Volume per atom, band gap and formation energy of crystals that contain germanium

For 12 crystals that contain germanium I computed the volume per atom, band gap and formation energy with HSE06 in VASP, and the results are collected in the table below. Unlike the other columns, the mean atomic mass is simply worked out from the formula.

| crystal | structure | volume per atom (Å³) | mean atomic mass (u) | band gap (eV) | formation energy (eV/atom) |
|---|---|---|---|---|---|
| Si6Ge5C | P31m | 18.9 | 45 | 0.7 | 0.0962 |
| MgCdGe | half-Heusler | 22.2 | 70 | 0.0 | -0.1183 |
| Ge2Bi2Se5 | Cm | 28.0 | 106 | 0.7 | -0.2561 |
| GeSnS4 | P222_1 | 26.9 | 53 | 3.4 | -0.3623 |
| Be2SiGeAsP3 | P1 | 17.5 | 36 | 1.5 | -0.3643 |
| Cu2GeS3 | Cc | 18.6 | 49 | 1.4 | -0.4255 |
| Cd2Ag4GeSnS8 | Pm | 24.0 | 69 | 1.6 | -0.4385 |
| ZnGeO3 | R-3 | 9.9 | 37 | 4.4 | -1.6791 |
| GeO2 | P3_221 | 14.1 | 35 | 5.5 | -1.7446 |
| Ba6GeO8 | Fm-3m | 20.0 | 68 | 2.2 | -2.3891 |
| TiGeO4 | I-4m2 | 10.9 | 31 | 4.1 | -2.4549 |
| TiGeO4 | I-4 | 21.5 | 31 | 6.2 | -2.4754 |

Of all the entries, Ge2Bi2Se5 shows the largest volume per atom (28.0 Å³) and ZnGeO3 the smallest (9.9 Å³). As a rough rule in this table, the mean atomic mass is higher for crystals whose volume per atom is larger, although not every pair follows it. This does not hold for TiGeO4 (I-4) and ZnGeO3: the volume per atom of TiGeO4 (I-4) is larger (21.5 Å³ compared with 9.9 Å³), but its mean atomic mass is lower, 31 u against 37 u. Splitting the table, the 5 crystals that contain oxygen come to a mean volume per atom of 15.3 Å³, and the others to 22.3 Å³.